**Minimum direct gap and ionisation energy of selected films with (100) faces**

We report the minimum direct gap and ionisation energy of 10 films with (100) faces. All values were obtained from HSEsol calculations performed with VASP. The geometries used here were obtained from an earlier relaxation with r2SCAN.

| crystal | crystal structure | film | minimum direct gap (eV) | ionisation energy (eV) |
|---|---|---|---|---|
| LaZnSbO(100) | P4/nmm | 8.4 Å | 1.2 | 3.37 |
| Sc2GeTe4(100) | I-4m2 | 8.7 Å | 1.1 | 5.11 |
| In3SbAsP(100) | Imm2 | 8.9 Å | 1.2 | 5.15 |
| Ag2HgSiTe4(100) | I-42m | 6.3 Å | 1.7 | 5.68 |
| Cd5TeSe2S2(100) | I-4m2 | 4.3 Å | 2.4 | 5.93 |
| MgZn3CdSe5(100) | Imm2 | 6.1 Å | 2.6 | 6.27 |
| Sr2TiSnO6(100) | I4/m | 5.6 Å | 4.6 | 6.55 |
| SrBiIO2(100) | Cmcm | 5.9 Å | 3.6 | 7.13 |
| HfTiO4(100) | I-4m2 | 5.8 Å | 4.4 | 7.76 |
| BeO(100) | P4_2/mnm | 11.5 Å | 7.2 | 8.16 |

The highest ionisation energy in the table, 8.16 eV, belongs to BeO(100), and the lowest, 3.37 eV, to LaZnSbO(100). The ionisation energy generally follows the minimum direct gap, being higher in crystals whose minimum direct gap is larger. One departure from the trend concerns LaZnSbO(100) and Sc2GeTe4(100): the minimum direct gap of LaZnSbO(100) is larger (1.2 eV versus 1.1 eV), yet its ionisation energy (3.37 eV) is lower than that of Sc2GeTe4(100) (5.11 eV).